Summary of calculated volume per atom, density and formation energy in crystals of space group P3m1 that contain tin

Here we summarize rSCAN calculations in VASP 6.6.1 of the volume per atom, density and formation energy for 11 crystals of space group P3m1 that contain tin. The mean atomic mass is included for reference and follows from the formula, not from any calculation.

```
crystal     volume per atom (Å³)  density (g/cm³)  mean atomic mass (u)  formation energy (eV/atom)
Ge3Sn2C7                    12.9            5.785                  44.9                      1.0453
Si4Sn5C7                    15.3            5.371                  49.4                      0.9291
Si5Ge3SnC3                  15.7            4.534                  42.8                      0.2848
TaSn2B                      20.9            8.515                 107.3                      0.5080
Si7Ge3Sn2                   23.0            3.921                  54.3                      0.1218
SiGe5Sn2                    25.6            5.101                  78.6                      0.0820
Si4Ge7Sn5                   25.8            4.886                  75.9                      0.1276
Ge3Sn                       25.9            5.385                  84.1                      0.0694
Si4Sn5Pb7                   33.8            6.620                 134.8                      0.3214
Ge3Sn2Pb7                   35.7            7.393                 158.8                      0.2337
SiSn2Pb5                    37.2            7.269                 162.7                      0.2603
```

As a rule, the mean atomic mass is higher where the volume per atom is larger, with some exceptions. One exception is Si4Ge7Sn5, with a volume per atom of 25.8 Å³ and a mean atomic mass of 75.9 u, compared with TaSn2B, with a volume per atom of 20.9 Å³ and a mean atomic mass of 107.3 u. Its volume per atom is larger, but its mean atomic mass is lower. In this table, SiSn2Pb5 has the largest volume per atom, at 37.2 Å³, and Ge3Sn2C7 the smallest, at 12.9 Å³. Crystals that contain lead, 3 in this table, average 35.6 Å³ in volume per atom, while the others average 20.6 Å³.